The table below lists the band gaps of 13 crystals that contain gallium, calculated with HSE06@PBE in GPAW 26.7.0. The crystal structures used in these calculations had previously been relaxed with r2SCAN+D3(BJ). It should be kept in mind that the mean atomic mass follows from the formula and is therefore not an outcome of the calculations.

| crystal | structure | mean atomic mass (u) | band gap (eV) |
|---|---|---|---|
| GaS | P6_3/mmc | 50.9 | 2.31 |
| GaB2N3 | R32 | 22.2 | 2.04 |
| Ga2SeS | C2/m | 62.6 | 2.01 |
| Ga2In2SeS3 | Cm | 68.0 | 1.74 |
| GaSe | P6_3/mmc | 74.3 | 1.72 |
| Al2Ga6Te3Se3S2 | Pm | 72.3 | 1.57 |
| GaInSeS | R3m | 73.9 | 1.56 |
| Ga3In3Se4S2 | Cm | 77.8 | 1.45 |
| GaAuF4 | Cmmm | 57.1 | 1.44 |
| GaIn5Se4S2 | Cm | 85.3 | 1.18 |
| Ga3In3Te2Se4 | Cm | 93.7 | 1.11 |
| Ga4TeSe2S | P3m1 | 74.6 | 1.04 |
| Ga3Tl3TeSe5 | Cm | 112.1 | 0.68 |

The mean atomic mass and the band gap tend to move in opposite directions: crystals with a higher mean atomic mass mostly show a smaller band gap. GaSe departs from this tendency: its mean atomic mass is higher than that of GaAuF4 (74.3 u against 57.1 u), yet its band gap is larger (1.72 eV against 1.44 eV).